**Electron affinity, minimum direct gap and ionisation energy for single layers**

This table holds calculated electron affinity, minimum direct gap and ionisation energy for 9 single layers. The method is LAK, and the program is VASP 6.6.1. Structures were relaxed beforehand with LDA.

```
crystal     electron affinity (eV)  minimum direct gap (eV)  ionisation energy (eV)
Zr2PtSnS8                     5.28                     1.64                   6.721
GeS                           4.15                     0.95                   4.990
GeSe                          4.04                     1.02                   4.797
Zr2PtSnSe8                    4.98                     0.86                   5.744
SnSeS                         4.90                     1.74                   6.460
ZrHf4S10                      5.06                     1.70                   6.741
HfSeS                         4.85                     1.32                   6.128
ZrSeS                         5.08                     1.15                   6.180
GeSeS                         5.42                     0.78                   5.883
```

As ionisation energy rises, minimum direct gap mostly rises too. GeSeS and GeSe break the pattern. The ionisation energy of GeSeS is higher (5.883 eV against 4.797 eV), but its minimum direct gap is smaller (0.78 eV against 1.02 eV).